The table lists the distance to the site's neighbours and change in volume per atom of 8 manganese-doped crystals. I calculated all values with r2SCAN in the unnamed code.

```
crystal     crystal structure                      defect  mean distance to neighbours (Å)  change in volume (%)
Si2N2O                 Cmc2_1  Mn-doped, cell of 40 atoms                           1.8237                  0.86
Mg2PN3                 Cmc2_1  Mn-doped, cell of 48 atoms                           2.1241                  0.26
FePS                   P2_1/c  Mn-doped, cell of 36 atoms                           2.2698                  0.74
FeSi                CsCl type  Mn-doped, cell of 32 atoms                           2.3495                 −0.06
Sc2Au2GeSn              P-4m2  Mn-doped, cell of 24 atoms                           2.6941                 −0.36
AgI               zinc blende  Mn-doped, cell of 32 atoms                           2.7338                 −0.22
WMo                      C2/m  Mn-doped, cell of 24 atoms                           2.7393                 −0.61
HgTe              zinc blende  Mn-doped, cell of 32 atoms                           2.7407                 −0.76
```

Where the change in volume per atom is larger, the distance to the site's neighbours is mostly smaller. Mn-doped FePS does not follow this: its change in volume per atom is larger than that of Mn-doped Mg2PN3 (0.74 % against 0.26 %), yet its distance to the site's neighbours is larger (2.2698 Å against 2.1241 Å).